For this entry we calculated the substitution energy, change in volume per atom, distance to the site's neighbours and density of states near the Fermi level of 10 indium-doped crystals, using r2SCAN as implemented in the unnamed plane-wave code.

```
crystal    crystal structure                      defect  substitution energy (eV)  change in volume (%)  mean distance to neighbours (Å)  DOS within 0.4 eV of the Fermi level (states/eV per atom)
Ge3C                     R3m  In-doped, cell of 48 atoms                     -1.07                   0.4                            2.360                                                      0.086
Cd4TeS3                 R-3m  In-doped, cell of 32 atoms                      0.05                   0.7                            2.726                                                      0.102
Si2GeSnC2               P3m1  In-doped, cell of 36 atoms                      1.60                   1.2                            2.189                                                      0.113
CaZn2Sb2               P-3m1  In-doped, cell of 30 atoms                      0.76                   1.9                            2.861                                                      0.118
AlAu4                   R-3m  In-doped, cell of 35 atoms                      0.91                   1.7                            2.939                                                      0.285
Al3Rh2Ru              P4/mmm  In-doped, cell of 24 atoms                      1.89                   2.2                            2.653                                                      0.286
TaMoN2                   P-6  In-doped, cell of 36 atoms                      1.86                   1.4                            2.246                                                      0.418
AlCo               CsCl type  In-doped, cell of 32 atoms                      2.27                   2.1                            2.523                                                      0.477
LiOsO3                  R-3c  In-doped, cell of 40 atoms                      1.90                   2.6                            2.031                                                      0.521
CaNiGe                P4/nmm  In-doped, cell of 24 atoms                      0.67                   2.6                            2.645                                                      0.652
```

If you sort by change in volume per atom, you will see the density of states near the Fermi level climb along with it for most of the crystals, though not for every one. Take In-doped CaZn2Sb2 (change in volume per atom 1.9 %, density of states near the Fermi level 0.118 states/eV per atom) and In-doped TaMoN2 (change in volume per atom 1.4 %, density of states near the Fermi level 0.418 states/eV per atom). The first has the larger change in volume per atom, but its density of states near the Fermi level is lower, which goes against the trend. The density of states near the Fermi level ranges from 0.086 states/eV per atom for In-doped Ge3C up to 0.652 states/eV per atom for In-doped CaNiGe.